### Crystals of space group R3m that contain carbon: calculated Fermi velocity and density of states near the Fermi level

For 8 crystals of space group R3m that contain carbon, the Fermi velocity and density of states near the Fermi level were calculated with SCAN, using VASP. The results are given in the following table. Before these calculations, the structures were relaxed with PBEsol. The column for the mean atomic mass was determined by the formula of each compound, not by the calculations.

| crystal | mean Fermi velocity (×10⁵ m/s) | DOS within 0.2 eV of the Fermi level (states/eV per atom) | mean atomic mass (u) |
|---|---|---|---|
| ZrHfCN | 9.010 | 0.226 | 73.9 |
| ZrTaCN | 7.876 | 0.282 | 74.5 |
| TiTaCN | 7.042 | 0.315 | 63.7 |
| TiWCN | 6.775 | 0.308 | 64.4 |
| TiNbCN | 6.653 | 0.324 | 41.7 |
| TiVCN | 4.537 | 0.395 | 31.2 |
| TaSiC2 | 3.770 | 0.369 | 58.3 |
| NbSiC2 | 3.492 | 0.431 | 36.3 |

Of the crystals in the table, ZrHfCN had the highest Fermi velocity, at 9.010 ×10⁵ m/s, and NbSiC2 the lowest, at 3.492 ×10⁵ m/s. In most cases, a higher Fermi velocity was accompanied by a lower density of states near the Fermi level. This did not hold for TiTaCN and TiWCN. The Fermi velocity of TiTaCN, 7.042 ×10⁵ m/s, exceeded that of TiWCN, 6.775 ×10⁵ m/s, but the density of states near the Fermi level of TiTaCN was higher, at 0.315 states/eV per atom against 0.308 states/eV per atom. The series TiVCN 4.537 ×10⁵ m/s, TiNbCN 6.653 ×10⁵ m/s, TiTaCN 7.042 ×10⁵ m/s showed a Fermi velocity that rose with each step down the group.